### Values of maximum atomic spin moment and band gap in films that contain manganese

Below are 7 films that contain manganese with their maximum atomic spin moment and band gap, each calculated with r2SCAN using VASP.

<table>
<tr><th>crystal</th><th>crystal structure</th><th>film</th><th>max. spin moment of an atom (μB)</th><th>band gap (eV)</th></tr>
<tr><td>MnAl12(001)</td><td>Im-3</td><td>3.7 Å</td><td>3.285</td><td>0.0</td></tr>
<tr><td>MnRhSb(110)</td><td>half-Heusler</td><td>10.6 Å</td><td>4.184</td><td>0.0</td></tr>
<tr><td>MnPt(110)</td><td>P4/mmm</td><td>10.1 Å</td><td>4.275</td><td>0.0</td></tr>
<tr><td>V2Mn2O7(010)</td><td>C2/m</td><td>8.5 Å</td><td>4.390</td><td>0.9</td></tr>
<tr><td>MnZnS2(11-20)</td><td>P3m1</td><td>3.8 Å</td><td>4.403</td><td>1.9</td></tr>
<tr><td>MnZn4Se5(11-20)</td><td>R3m</td><td>6.1 Å</td><td>4.438</td><td>1.5</td></tr>
<tr><td>MnSeO3(100)</td><td>Pnma</td><td>12.0 Å</td><td>4.572</td><td>2.0</td></tr>
</table>

MnSeO3(100) shows the largest maximum atomic spin moment in the table, at 4.572 μB, while MnAl12(001) shows the smallest maximum atomic spin moment, at 3.285 μB. The table shows a tendency for the band gap to be larger when the maximum atomic spin moment is larger. Against the trend, the band gap of MnZn4Se5(11-20) is smaller than that of MnZnS2(11-20), 1.5 eV against 1.9 eV, although its maximum atomic spin moment is larger, 4.438 μB against 4.403 μB. A similar maximum atomic spin moment does not mean a similar band gap: V2Mn2O7(010) has 4.390 μB and 0.9 eV, MnZnS2(11-20) has 4.403 μB and 1.9 eV.